**Table of mean nearest-neighbour distance and formation energy for crystals of space group F-43m**

Recorded below are the mean nearest-neighbour distance and formation energy of 11 crystals of space group F-43m. Every value was calculated with PBEsol using GPAW.

\begin{tabular}{lrr}
\hline
crystal & mean nearest-neighbour distance (Å) & formation energy (eV/atom) \\
\hline
LaCdCuPd & 2.9684 & -0.3498 \\
Co5CuSe8 & 2.2958 & -0.3449 \\
Au8S & 2.5937 & 0.3361 \\
ZnCr4CuSe8 & 2.4173 & -0.4962 \\
TiSiO4 & 1.6618 & -2.8731 \\
Li2InIr & 2.7014 & -0.2414 \\
ZrHfAlFe & 2.7725 & -0.0165 \\
GaInAgPt & 2.8191 & -0.0810 \\
ZrNi4Sn & 2.5516 & -0.4325 \\
BeFeCoSi & 2.3110 & -0.5744 \\
NbMnAlCo & 2.5496 & -0.3566 \\
\hline
\end{tabular}

The formation energy and the mean nearest-neighbour distance broadly go together: crystals whose formation energy is higher mostly have a larger mean nearest-neighbour distance. Au8S and LaCdCuPd do not fit the pattern. With 0.3361 eV/atom, Au8S has a higher formation energy than LaCdCuPd with -0.3498 eV/atom, yet the mean nearest-neighbour distance of Au8S (2.5937 Å) is smaller than that of LaCdCuPd (2.9684 Å). The formation energy hardly separates LaCdCuPd (-0.3498 eV/atom) from Co5CuSe8 (-0.3449 eV/atom), yet the mean nearest-neighbour distance does, at 2.9684 Å and 2.2958 Å.